Calculated elastic constant C12, elastic constant C33 and elastic constant C11 are tabulated for 10 crystals that contain germanium. Calculations were done with PET-MAD-S 1.6 in UPET.

| crystal | structure | C12 (GPa) | C33 (GPa) | C11 (GPa) |
|---|---|---|---|---|
| MgCu2GeSe4 | I-42m | 53 | 75.13 | 77.2 |
| Si3Ge9Sn4 | P3m1 | 37 | 124.84 | 98.1 |
| Al2Ga5Ge | P3m1 | 44 | 85.17 | 73.2 |
| Si12GeSn | R3m | 48 | 169.43 | 152.7 |
| WMoSiGe | P3m1 | 108 | 443.85 | 303.7 |
| SiGeC6 | P-4m2 | 44 | 678.62 | 601.9 |
| Ge4SnPb3 | P3m1 | 35 | 87.20 | 80.2 |
| Sc2GeTe | R-3m | 25 | 121.24 | 123.7 |
| LiBe2Ge2 | P4/nmm | 53 | 163.74 | 118.8 |
| Si2GeSnC2 | I-4m2 | 58 | 237.62 | 224.5 |

SiGeC6 has the highest elastic constant C33 in the table, at 678.62 GPa. MgCu2GeSe4 has the lowest, at 75.13 GPa. A tendency is seen: as the elastic constant C33 rises, the elastic constant C11 mostly rises with it. Compare Si3Ge9Sn4 (elastic constant C33 124.84 GPa, elastic constant C11 98.1 GPa) with Sc2GeTe (elastic constant C33 121.24 GPa, elastic constant C11 123.7 GPa). Si3Ge9Sn4 has the higher elastic constant C33, yet the lower elastic constant C11. The mean elastic constant C33 is 330.87 GPa for the 5 crystals that contain silicon and 106.50 GPa for all others.